For 9 crystals of space group Imm2, the mean nearest-neighbour distance and density were calculated with PBE using VASP 6.6.1. The results are tabulated below. The column for mean atomic mass came from the chemical formula alone, not from any calculation.

```
crystal	mean nearest-neighbour distance (Å)	density (g/cm³)	mean atomic mass (u)
MgHg2Te2Se	2.7581	6.26	126.61
Zr2HfNi3Sn3	2.6496	8.55	99.24
Si2Ge2SnC	2.1321	4.69	55.36
SiGeSn2	2.5397	4.87	84.53
Al2Ga3Sb5	2.6920	4.81	87.19
Zr3Hf3N8	2.1263	8.08	65.80
KNaLa2Ti4O12	2.0588	4.95	36.17
LaZn2Si2	2.6110	5.70	65.17
TaNbMo2P4	2.4853	8.04	73.71
```

In most cases, a crystal with a larger mean nearest-neighbour distance also showed a higher mean atomic mass. Against this tendency, the mean atomic mass of LaZn2Si2 (65.17 u) was lower than that of TaNbMo2P4 (73.71 u), even though LaZn2Si2 had the larger mean nearest-neighbour distance (2.6110 Å against 2.4853 Å). Of the crystals in the table, MgHg2Te2Se had the largest mean nearest-neighbour distance (2.7581 Å) and KNaLa2Ti4O12 the smallest mean nearest-neighbour distance (2.0588 Å). Whether every one of these crystals can actually be made was not settled by the calculations, and some are known only on paper.